# Table of longitudinal speed of sound, maximum zone-centre phonon frequency without LO shift and volume per atom for crystals of space group P-4m2

For 13 crystals of space group P-4m2, the longitudinal speed of sound, maximum zone-centre phonon frequency without LO shift and volume per atom were calculated with MACE-MPA-0, using MACE, and are collected in the table.

| crystal | longitudinal speed of sound (km/s) | max. phonon at Γ, no LO shift (cm⁻¹) | volume per atom (Å³) |
|---|---|---|---|
| V2CoNiSi2 | 7.07 | 356 | 13.7 |
| Ti2MnAl2FeNi2 | 6.34 | 322 | 12.4 |
| Fe2Co2Ni7Cu | 6.09 | 259 | 11.2 |
| Ga3BP2N2 | 5.90 | 464 | 13.8 |
| FeCo2Ni4Pt | 5.71 | 242 | 11.7 |
| TiFeNi3Pt3 | 5.14 | 237 | 13.5 |
| Fe3Co2Pt7 | 4.84 | 204 | 14.3 |
| SiGeSn2 | 4.31 | 295 | 27.8 |
| Mg4Te3Se | 3.99 | 274 | 32.3 |
| In3AgP2Se2 | 3.84 | 312 | 27.8 |
| AlIn2BSb4 | 3.75 | 374 | 29.7 |
| Cd2TeSe | 3.14 | 148 | 33.3 |
| GeSnPb2 | 2.36 | 146 | 35.5 |

Crystals with a higher longitudinal speed of sound mostly have a smaller volume per atom. An exception is seen for V2CoNiSi2 and FeCo2Ni4Pt: V2CoNiSi2 has the higher longitudinal speed of sound of the two (7.07 km/s against 5.71 km/s), yet its volume per atom is larger (13.7 Å³ against 11.7 Å³). Against the tendency as well, a volume per atom of 13.8 Å³ is computed for Ga3BP2N2, which is larger than the 13.5 Å³ of TiFeNi3Pt3, although the longitudinal speed of sound of Ga3BP2N2 (5.90 km/s) is higher than that of TiFeNi3Pt3 (5.14 km/s). V2CoNiSi2 shows the highest longitudinal speed of sound of the table and GeSnPb2 the lowest.